The following table gives the calculated degree of spin polarisation near the Fermi level, bulk modulus and density for each of 6 crystals of two elements. All values were obtained with PBEsol in VASP 6.6.1.

| crystal | structure | degree of spin polarisation (%) | bulk modulus (GPa) | density (g/cm³) |
|---|---|---|---|---|
| NaNi2 | cubic Laves | 20 | 96.86 | 5.7 |
| Ti3Ga | Fm-3m | 1 | 122.08 | 5.6 |
| LiFe3 | Cu3Au type | 14 | 143.32 | 6.8 |
| Mn3Si | Cu3Au type | 64 | 234.83 | 7.2 |
| Ru3Ge | Cu3Au type | 5 | 276.55 | 11.5 |
| MnW | CsCl type | 54 | 289.92 | 15.2 |

Of the crystals in the table, MnW has the highest bulk modulus, at 289.92 GPa, and NaNi2 the lowest, at 96.86 GPa. A higher bulk modulus is generally accompanied by a higher density in this table. Consider, as a counterexample, Ti3Ga and NaNi2. The bulk modulus is 122.08 GPa for Ti3Ga and 96.86 GPa for NaNi2, whereas the density is 5.6 g/cm³ and 5.7 g/cm³, so the density of Ti3Ga is lower despite its higher bulk modulus.